### Computed minimum direct gaps for crystals of space group R-3m that contain nitrogen

For 11 crystals of space group R-3m that contain nitrogen, we calculated the minimum direct gaps with PBEsol in FLEUR MaX-R8.1, and the results are collected in the table below. Prior to these calculations, all structures were relaxed with r2SCAN. The column of mean atomic masses follows from the composition alone and required no calculation.

```
crystal  minimum direct gap (eV)  mean atomic mass (u)
SrZrN2                     0.713                  51.7
Y3InN4                     1.387                  54.7
NaNbN2                     1.302                  36.0
ScInN2                     2.427                  46.9
ZrPbN2                     1.123                  81.6
CaZrN2                     1.038                  39.8
Ba2BrN                     1.028                  92.1
ScGaN2                     2.756                  35.7
Li5NCl2                    2.060                  15.0
Y3GaN4                     1.300                  49.1
MgZrN2                     2.010                  35.9
```

A higher mean atomic mass mostly goes together with a smaller minimum direct gap. Exceptions do occur. Y3InN4 has a higher mean atomic mass than CaZrN2 (54.7 u against 39.8 u), yet its minimum direct gap is larger (1.387 eV against 1.038 eV).

Similar mean atomic masses do not guarantee similar minimum direct gaps: NaNbN2 and ScGaN2 have mean atomic masses of 36.0 u and 35.7 u but minimum direct gaps of 1.302 eV and 2.756 eV. Down the group, the minimum direct gap decreases monotonically (MgZrN2 2.010 eV, CaZrN2 1.038 eV, SrZrN2 0.713 eV). At 2.756 eV, the minimum direct gap of ScGaN2 is the largest in the table. That of SrZrN2, 0.713 eV, is the smallest.